## Gap between filled and empty levels and maximum shift of a host atom of point defects in crystals that contain tin

Each row of the table belongs to one of 8 point defects in crystals that contain tin and shows its gap between filled and empty levels and maximum shift of a host atom, as VASP calculates them with r2SCAN.

```
crystal     crystal structure                                               defect  gap between filled and empty levels (eV)  max. shift of a host atom (Å)
Si3Ge4Sn                P-43m                    Si interstitial, cell of 33 atoms                                       0.0                           0.14
SiGe7Sn4                 P3m1    Ge-on-Sn antisite (site 1 of 4), cell of 36 atoms                                       0.0                           0.17
Si3Sn3N8                   C2           Sn vacancy (site 2 of 2), cell of 27 atoms                                       0.5                           0.22
Si3Ge2SnN8                 C2           Si vacancy (site 2 of 2), cell of 27 atoms                                       0.5                           0.30
HfGeSn2O8                Imm2            O vacancy (site 2 of 4), cell of 35 atoms                                       1.9                           0.36
SnS2                    Fd-3m                          S vacancy, cell of 23 atoms                                       0.2                           0.55
Hf2GeSnO8                Cmmm  O vacancy (next to 1 Ge and 2 Hf), cell of 23 atoms                                       2.4                           0.63
SnO2                    I-42d                         Sn vacancy, cell of 23 atoms                                       1.5                           0.75
```

Of all entries, the Sn vacancy in SnO2 has the largest maximum shift of a host atom, at 0.75 Å, and the Si interstitial in Si3Ge4Sn the smallest maximum shift of a host atom, at 0.14 Å. As a rule, the gap between filled and empty levels is larger where the maximum shift of a host atom is larger.

The S vacancy in SnS2 runs against this tendency: its maximum shift of a host atom is larger than that of the Sn vacancy in Si3Sn3N8 (0.55 Å against 0.22 Å), yet its gap between filled and empty levels is smaller (0.2 eV against 0.5 eV). On average, the maximum shift of a host atom is 0.21 Å for the 4 crystals that contain silicon and 0.57 Å for the rest.